Let us work through a set of 13 films with (110) faces. Their mean nearest-neighbour distance and surface energy were calculated with UPET at the PET-OMat-S level and are listed below.

\begin{tabular}{lrrrr}
\hline
crystal & crystal structure & film & mean nearest-neighbour distance (Å) & surface energy (J/m²) \\
\hline
Ti2HgSn(110) & Pmmm & 7.3 Å & 2.871 & 0.948 \\
In3AsP2(110) & P4mm & 11.3 Å & 2.582 & 0.259 \\
AlAgRhRu(110) & F-43m & 4.4 Å & 2.579 & 1.406 \\
Al4CuPt(110) & Cmme & 6.7 Å & 2.512 & 1.099 \\
Mn(110) & fcc & 8.7 Å & 2.500 & 2.764 \\
Al4Co2NiPt(110) & P4/mmm & 9.9 Å & 2.471 & 1.721 \\
TiSi2(110) & Fddd & 4.1 Å & 2.436 & 1.968 \\
Ni2RuSi6(110) & Immm & 9.5 Å & 2.346 & 1.191 \\
CoSi2(110) & fluorite & 5.7 Å & 2.300 & 1.637 \\
Y2Sc3N5(110) & I4/mmm & 9.3 Å & 2.236 & 0.937 \\
ZrHfC2(110) & P4/mmm & 4.6 Å & 2.226 & 1.694 \\
FeNiP4(110) & P2/m & 7.5 Å & 2.191 & 0.860 \\
Nb2Cr2CN(110) & P4mm & 6.4 Å & 2.023 & 1.617 \\
\hline
\end{tabular}

The surface energy ranges from 0.259 J/m² for In3AsP2(110) up to 2.764 J/m² for Mn(110). The mean nearest-neighbour distance and the surface energy do not seem to follow each other here in any clear way.